Calculations with LDA in Elk gave the minimum direct gaps shown below for 13 crystals of space group P3m1. Structural relaxation was done separately, with PBEsol, prior to these calculations. The mean atomic mass is given for reference. It comes from the formula, not from the calculations.

```json
[
  {"crystal": "MgCd2S3", "minimum direct gap (eV)": 1.365, "mean atomic mass (u)": 57.55},
  {"crystal": "NaSbTe2", "minimum direct gap (eV)": 0.428, "mean atomic mass (u)": 99.99},
  {"crystal": "Al3As2P", "minimum direct gap (eV)": 2.040, "mean atomic mass (u)": 43.63},
  {"crystal": "Li2BrCl", "minimum direct gap (eV)": 4.796, "mean atomic mass (u)": 32.31},
  {"crystal": "LaLuO3", "minimum direct gap (eV)": 4.280, "mean atomic mass (u)": 72.38},
  {"crystal": "CdZnS2", "minimum direct gap (eV)": 1.190, "mean atomic mass (u)": 60.48},
  {"crystal": "ScInN2", "minimum direct gap (eV)": 1.467, "mean atomic mass (u)": 46.95},
  {"crystal": "ZnHgS2", "minimum direct gap (eV)": 0.267, "mean atomic mass (u)": 82.52},
  {"crystal": "LaScO3", "minimum direct gap (eV)": 3.721, "mean atomic mass (u)": 46.37},
  {"crystal": "Ag2BrCl", "minimum direct gap (eV)": 0.791, "mean atomic mass (u)": 82.77},
  {"crystal": "NaLi5P2", "minimum direct gap (eV)": 1.615, "mean atomic mass (u)": 14.95},
  {"crystal": "Cd3HgSeS3", "minimum direct gap (eV)": 0.150, "mean atomic mass (u)": 89.12},
  {"crystal": "AlAgS2", "minimum direct gap (eV)": 1.792, "mean atomic mass (u)": 49.74}
]
```

The minimum direct gap is largest for Li2BrCl, at 4.796 eV, and smallest for Cd3HgSeS3, at 0.150 eV. Most crystals with a larger minimum direct gap show a lower mean atomic mass.

One exception is LaLuO3 against ScInN2: LaLuO3 has the larger minimum direct gap (4.280 eV against 1.467 eV), yet its mean atomic mass is higher (72.38 u against 46.95 u). LaScO3 also runs against the tendency. Its minimum direct gap is larger than that of NaLi5P2 (3.721 eV against 1.615 eV), yet its mean atomic mass is higher than that of NaLi5P2 (46.37 u against 14.95 u). Averaged over the 5 crystals that contain sulfur, the minimum direct gap is 0.953 eV. Over the remaining crystals it is 2.392 eV.